Density, formation energy and lattice parameter c computed for crystals of space group P2_1/m that contain phosphorus

Calculations with r2SCAN in VASP gave the density, formation energy and lattice parameter c of the 6 crystals of space group P2_1/m that contain phosphorus listed here.

| crystal | density (g/cm³) | formation energy (eV/atom) | c (Å) |
|---|---|---|---|
| SiGe2P4 | 3.09 | 0.20 | 9.92 |
| Si2GeP4 | 2.71 | 0.13 | 9.82 |
| Th2P2SeS | 7.80 | -1.70 | 8.27 |
| Ag3PbP7 | 5.40 | -0.06 | 6.65 |
| Ag3SnP7 | 4.97 | -0.09 | 6.53 |
| Ag3SiP7 | 4.59 | -0.06 | 6.31 |

Crystals with a higher density tended to have a lower formation energy. Not every crystal followed this tendency. SiGe2P4, with a density of 3.09 g/cm³, had a higher density than Si2GeP4 (2.71 g/cm³), yet its formation energy of 0.20 eV/atom was higher than the 0.13 eV/atom of Si2GeP4. The formation energy ranged from -1.70 eV/atom for Th2P2SeS to 0.20 eV/atom for SiGe2P4.